Films that contain oxygen compared by surface energy, ionisation energy and electron affinity

This table holds surface energy, ionisation energy and electron affinity for 11 films that contain oxygen. The values come from PBEsol calculations run in Quantum ESPRESSO.

| crystal | crystal structure | film | surface energy (J/m²) | ionisation energy (eV) | electron affinity (eV) |
|---|---|---|---|---|---|
| NaClO4(001) | Cmcm | 3.6 Å | 0.120 | 7.41 | 1.86 |
| Ag2CO3(001) | P2_1/m | 4.9 Å | 0.404 | 5.81 | 4.34 |
| TaNbO5(010) | P2_1/m | 9.6 Å | 0.796 | 6.19 | 4.12 |
| CdO(110) | zinc blende | 10.8 Å | 0.810 | 5.77 | 5.36 |
| TiSnO4(010) | Cmmm | 10.0 Å | 0.879 | 7.18 | 5.57 |
| TiO2(100) | P4_2/mnm | 6.9 Å | 0.938 | 7.82 | 5.63 |
| TiGeO4(001) | P-42_1m | 5.9 Å | 1.063 | 7.94 | 5.07 |
| MgZn3O4(11-20) | P3m1 | 6.5 Å | 1.125 | 5.94 | 4.14 |
| NbInO4(001) | P2/c | 10.3 Å | 1.274 | 6.78 | 4.08 |
| ScGaO3(001) | Pnma | 10.0 Å | 1.586 | 6.45 | 3.54 |
| YAlO3(100) | Pnma | 10.7 Å | 1.596 | 6.34 | 2.75 |

We see no clear relation between the electron affinity and the surface energy here.